Elastic constant C12, mean nearest-neighbour distance, elastic constant C11 and formation energy across a set of crystals of space group I4/mmm

I ran PET-OMat-S calculations in UPET 0.3.1 for 10 crystals of space group I4/mmm, and the table gives the resulting elastic constant C12, mean nearest-neighbour distance, elastic constant C11 and formation energy.

```
crystal   C12 (GPa)  mean nearest-neighbour distance (Å)  C11 (GPa)  formation energy (eV/atom)
GaRu3           242                                2.650     287.64                      0.0227
NiAgRh2         165                                2.686     225.34                      0.2708
CoNi3           154                                2.476     269.36                      0.0010
TiMo8           148                                2.720     401.45                     -0.0837
LaMn4Ga8         56                                2.665     147.85                     -0.2657
Al2CoCu          55                                2.490     260.55                     -0.3884
TiGa5Cu2         55                                2.677     151.07                     -0.1820
HgPb4Se5         40                                3.006      68.89                     -0.4471
Sr2MnS4          32                                2.526      83.98                     -1.3391
SrMnPb2          22                                3.087      53.87                     -0.0546
```

Crystals with a higher elastic constant C12 mostly had a higher formation energy as well. This did not hold for Al2CoCu compared with SrMnPb2. With a higher elastic constant C12 of 55 GPa against 22 GPa, Al2CoCu still had a lower formation energy, -0.3884 eV/atom against -0.0546 eV/atom. NiAgRh2 had the highest formation energy in the table (0.2708 eV/atom), and Sr2MnS4 had the lowest formation energy (-1.3391 eV/atom). Averaged over the 3 crystals that contain manganese, the formation energy was -0.5531 eV/atom. For the others the mean was -0.1152 eV/atom.